Listed here are 13 crystals that contain caesium with their band gaps. These are calculated values, obtained with HSE06@PBE in GPAW 26.7.0, not measurements. The crystal structures were relaxed beforehand with PBE, a different method from the one used for the values here. The mean atomic mass is not a result of the calculations. It follows directly from the chemical formula.

```
crystal       structure  band gap (eV)  mean atomic mass (u)
CsPH2O4          P2_1/m            6.8                  28.7
CsLiNb2O6            R3            5.9                  42.2
Cs2LiInCl6        Fm-3m            4.1                  60.0
CsRbF2           P4/mmm            7.0                  64.1
Cs2LiLuCl6        Fm-3m            6.9                  66.0
Cs2YAgCl6         Fm-3m            5.3                  67.5
CsSrICl2           P4mm            5.4                  83.7
CsRbPtBr3Cl3        R3m            2.8                  84.4
CsGeBr3          I4/mcm            1.3                  89.1
CsSbSe2            P2/c            2.1                 103.2
Cs4BaBr6           R-3c            5.4                 104.4
Cs2PtI3Cl3          R3m            2.0                 105.3
CsGeI2Br           Pmmm            2.3                 107.8
```

The mean atomic mass and the band gap tend to run in opposite directions here. Where the mean atomic mass is higher, the band gap is mostly smaller. Cs4BaBr6 and CsRbPtBr3Cl3 show an exception. The mean atomic mass is higher for Cs4BaBr6 (104.4 u, against 84.4 u for CsRbPtBr3Cl3), yet the band gap of Cs4BaBr6 is larger: 5.4 eV against 2.8 eV. The largest band gap in the table belongs to CsRbF2 (7.0 eV). The smallest band gap belongs to CsGeBr3 (1.3 eV).